We calculated lattice parameter b, mean nearest-neighbour distance and formation energy for 7 crystals of space group C2/m that contain boron. The method was PBE and the program was the unnamed code. The results are collected in the table below. The mean atomic mass follows from the formula alone. No calculation of the crystal is needed for it.

```
crystal    mean atomic mass (u)  b (Å)  mean nearest-neighbour distance (Å)  formation energy (eV/atom)
GaBSb2                    81.01   3.60                               2.6318                       0.503
AlGaW2B2                  81.00   3.23                               2.1729                      −0.218
AlBP2                     24.93   3.46                               2.0222                      −0.219
Fe2WB3                    54.66   3.05                               1.9915                      −0.299
Fe4NiPtB6                 45.17   2.93                               1.9778                      −0.248
FeNi2B3                   34.28   2.89                               1.9570                      −0.292
CoNi2B3                   34.79   2.93                               1.9397                      −0.290
```

For the lattice parameter b, the two ends of the range are GaBSb2 and FeNi2B3. GaBSb2 sits at the top with 3.60 Å, and FeNi2B3 sits at the bottom with 2.89 Å. The mean nearest-neighbour distance and the lattice parameter b tend to move together. A crystal with a larger mean nearest-neighbour distance usually has a larger lattice parameter b as well. Not every pair fits. Compare AlGaW2B2 (mean nearest-neighbour distance 2.1729 Å, lattice parameter b 3.23 Å) with AlBP2 (mean nearest-neighbour distance 2.0222 Å, lattice parameter b 3.46 Å). The mean nearest-neighbour distance is larger for AlGaW2B2, and yet the lattice parameter b is smaller. It helps to look at a subset. Among the crystals, 3 contain nickel. Their mean lattice parameter b is 2.92 Å, against 3.33 Å for the remaining ones.